## Crystals of two elements: band gap, effective electron mass and effective hole mass

What follows is a table of 11 crystals of two elements together with their band gap, effective electron mass and effective hole mass. The values are not measured but calculated, using r2SCAN as implemented in VASP. It should be said that the structures were not relaxed in these calculations but had been relaxed beforehand with PBE+D3(BJ). The mean atomic mass is listed alongside the calculated values, although it follows simply from the composition given by the formula.

| crystal | structure | band gap (eV) | electron mass (mₑ) | hole mass (mₑ) | mean atomic mass (u) |
|---|---|---|---|---|---|
| SnSe2 | CdI2 type | 0.6 | 0.274 | 0.522 | 92.22 |
| WS2 | P6_3/mmc | 1.0 | 0.492 | 0.606 | 82.65 |
| MoS2 | R3m | 0.9 | 0.605 | 0.653 | 53.36 |
| MoS2 | P6_3/mmc | 0.9 | 0.570 | 0.674 | 53.36 |
| MoSe2 | R3m | 0.8 | 0.568 | 0.829 | 84.63 |
| MoSe2 | P6_3/mmc | 0.8 | 0.524 | 0.861 | 84.63 |
| MgO | rock salt | 5.6 | 0.363 | 0.894 | 20.15 |
| HgO | Pnma | 1.4 | 1.304 | 1.282 | 108.29 |
| SrO | P4/nmm | 3.9 | 0.404 | 1.492 | 51.81 |
| AlCl3 | C2/m | 5.8 | 1.002 | 1.568 | 33.33 |
| BaO | P4/nmm | 4.1 | 0.794 | 1.643 | 76.66 |

The band gap and the effective hole mass tend to go together: where the band gap is larger, the effective hole mass is mostly larger as well. Compare WS2 and MoSe2 (P6_3/mmc). Although the band gap of WS2 is larger (1.0 eV against 0.8 eV), its effective hole mass (0.606 mₑ) is smaller than the 0.861 mₑ of MoSe2 (P6_3/mmc). The effective hole masses range from 0.522 mₑ for SnSe2 up to 1.643 mₑ for BaO.